## Point defects in crystals that contain gallium: calculated distance to the site's neighbours and change in volume per atom

What follows is a table of 14 point defects in crystals that contain gallium with their distance to the site's neighbours and change in volume per atom. None of the values is measured. All were calculated at the PBE level using the unnamed code.

| crystal | crystal structure | defect | mean distance to neighbours (Å) | change in volume (%) |
|---|---|---|---|---|
| Ga7Sb3As4 | R3 | N-doped, cell of 28 atoms | 2.07 | -4.84 |
| Ga5InP6 | Cm | N-doped, cell of 24 atoms | 2.14 | -4.05 |
| GaIn2P3 | Imm2 | Mg-doped, cell of 30 atoms | 2.53 | -0.52 |
| GaP | wurtzite | Ru-doped, cell of 36 atoms | 2.28 | -0.47 |
| GaIn3As2P2 | R3m | Si-doped, cell of 32 atoms | 2.50 | -0.45 |
| GaInAsP | Cm | Hg-doped, cell of 36 atoms | 2.57 | -0.24 |
| GaSb | zinc blende | Al-doped, cell of 54 atoms | 2.70 | 0.03 |
| Li2Ga4PtRh | R-3m | 14.3% Pd, +2% biaxial strain in the (0001) plane | 2.71 | 0.17 |
| AlGaAsP | I2_12_12_1 | Ge-doped, cell of 32 atoms | 2.48 | 0.26 |
| AlGaSbAs | R3m | Ge-doped, +0.8% biaxial strain in the (0001) plane, cell of 28 atoms | 2.50 | 0.39 |
| MgGa2O4 | Imma | Zn-doped, cell of 56 atoms | 1.99 | 0.58 |
| GaAlN2 | P3m1 | 25% Mn, +2% biaxial strain in the (0001) plane | 1.98 | 0.86 |
| GaInCdSe4 | I-4 | Pb-doped, cell of 35 atoms | 2.82 | 2.86 |
| Al2Ga3InN6 | Cm | S-doped, cell of 36 atoms | 2.28 | 4.34 |

The largest change in volume per atom in the table belongs to S-doped Al2Ga3InN6, at 4.34 %, and the smallest to N-doped Ga7Sb3As4, at -4.84 %. Between the distance to the site's neighbours and the change in volume per atom there is no clear relation in this table.